Calculated lattice parameter b and formation energy of crystals of space group P2/m that contain nitrogen

Below are the lattice parameter b and formation energy of 11 crystals of space group P2/m that contain nitrogen, obtained from PBE calculations in VASP 6.6.1.

| crystal | b (Å) | formation energy (eV/atom) |
|---|---|---|
| WMo7N8 | 2.857 | -0.393 |
| VCrW2N4 | 2.807 | -0.481 |
| ZrMo3N4 | 2.929 | -0.657 |
| HfMo3N4 | 2.927 | -0.672 |
| TiMo3N4 | 2.863 | -0.723 |
| Li5NCl2 | 3.649 | -1.106 |
| Ti2TaNbN4 | 3.055 | -1.359 |
| Hf2TiN3 | 3.153 | -1.734 |
| Zr2HfN3 | 3.230 | -1.764 |
| YSc2N3 | 3.296 | -1.793 |
| YSc5N6 | 3.245 | -1.852 |

The lattice parameter b broadly decreases as the formation energy increases across the table. Li5NCl2 is an exception: its formation energy is higher than that of Zr2HfN3 (-1.106 eV/atom against -1.764 eV/atom), yet its lattice parameter b is larger (3.649 Å against 3.230 Å). Another counterexample concerns ZrMo3N4 and TiMo3N4. Although ZrMo3N4 has the higher formation energy of the two (-0.657 eV/atom versus -0.723 eV/atom), its lattice parameter b is larger (2.929 Å versus 2.863 Å). The formation energy shows no steady trend down the group in TiMo3N4 -0.723 eV/atom, ZrMo3N4 -0.657 eV/atom, HfMo3N4 -0.672 eV/atom. Splitting the table into the 4 crystals that contain molybdenum and the rest gives a mean formation energy of -0.611 eV/atom for the first group and -1.441 eV/atom for the second.